Below are volume per atom and density for 9 crystals that contain zirconium, as obtained from calculations with HSE06 in the unnamed plane-wave code. Mean atomic masses are derived from the formulas, not from the calculations.

| crystal | structure | volume per atom (Å³) | density (g/cm³) | mean atomic mass (u) |
|---|---|---|---|---|
| ZrGeO4 | I4_1/a | 10.394 | 6.07 | 38 |
| ZrTiC2 | R-3m | 11.450 | 5.91 | 41 |
| Zr5TiO6 | P-6 | 12.257 | 6.77 | 50 |
| Zr3TaC4 | Cmmm | 12.337 | 8.46 | 63 |
| ZrNiSi2 | Pmn2_1 | 14.181 | 6.03 | 52 |
| ZrSnO4 | C2/m | 14.375 | 5.27 | 46 |
| ZrTiSi2Ge2 | F222 | 16.007 | 5.89 | 57 |
| ZrS | rock salt | 17.487 | 5.85 | 62 |
| Zr3WSi2 | Fmm2 | 17.625 | 8.07 | 86 |

The volume per atom ranges from 10.394 Å³ for ZrGeO4 to 17.625 Å³ for Zr3WSi2. A higher mean atomic mass mostly goes with a larger volume per atom in this table. Compared with ZrSnO4, Zr3TaC4 has a higher mean atomic mass (63 u against 46 u) but a smaller volume per atom (12.337 Å³ against 14.375 Å³), contrary to the tendency.